In the table that follows, each of 6 sheets that contain tin is listed with its energy above the bulk and layer spacing, as calculated in SIESTA 5.4.2 with optB88-vdW.

| crystal | form | energy above the bulk (J/m²) | layer spacing (Å) |
|---|---|---|---|
| SnO2 | 3 layers | 0.48 | 4.50 |
| ZrSnS4 | 2 layers | 0.42 | 5.84 |
| SnO | 3 layers | 0.40 | 6.08 |
| TiSnSe4 | 4 layers | 0.38 | 6.10 |
| Pt2SnS6 | 2 layers | 0.35 | 5.65 |
| ZrSnN2Cl2 | 2 layers | 0.31 | 9.46 |

The energy above the bulk and the layer spacing tend to move in opposite directions: where the energy above the bulk is higher, the layer spacing is usually smaller. SnO and Pt2SnS6 go against this tendency. SnO has the higher energy above the bulk (0.40 J/m² against 0.35 J/m²), yet its layer spacing is larger: 6.08 Å against 5.65 Å. The layer spacing ranges from 4.50 Å for SnO2 up to 9.46 Å for ZrSnN2Cl2.